The following 10 films that contain fluorine are listed with their electron affinity, ionisation energy and minimum direct gap, as calculated in GPAW with PBE0@PBE. The crystal structures were relaxed beforehand with PBE.

\begin{tabular}{lrrrrr}
\hline
crystal & crystal structure & film & electron affinity (eV) & ionisation energy (eV) & minimum direct gap (eV) \\
\hline
YTeF(100) & P4/nmm & 8.1 Å & 2.8 & 5.7 & 2.850 \\
NaBiF4(11-20) & R-3m & 6.2 Å & 2.0 & 8.0 & 6.048 \\
KF(001) & rock salt & 10.8 Å & 0.4 & 8.2 & 7.771 \\
Sr2ClF3(11-20) & R3m & 4.2 Å & 1.1 & 8.3 & 7.252 \\
SrCa2Br2F4(110) & – & 10 Å, Br at the surface & 2.6 & 8.8 & 6.213 \\
SrCa2Cl2F4(110) & – & 10 Å, Cl at the surface & 2.4 & 10.0 & 7.577 \\
SrCa2F6(110) & – & 10 Å, F at the surface & 0.8 & 10.1 & 9.287 \\
CaCdF4(101) & P4/mmm & 6.4 Å & 3.0 & 10.1 & 7.128 \\
Cs2GeF6(110) & Fm-3m & 6.5 Å & 1.2 & 10.2 & 8.990 \\
MgF2(001) & rutile & 6.2 Å & 1.4 & 10.6 & 9.141 \\
\hline
\end{tabular}

The table shows a tendency toward a smaller minimum direct gap in crystals with a larger electron affinity. One exception: CaCdF4(101), with electron affinity 3.0 eV, has a minimum direct gap of 7.128 eV, while NaBiF4(11-20), with electron affinity 2.0 eV, has 6.048 eV. So CaCdF4(101) has the larger electron affinity but its minimum direct gap is larger. Electron affinity: maximum 3.0 eV (CaCdF4(101)), minimum 0.4 eV (KF(001)).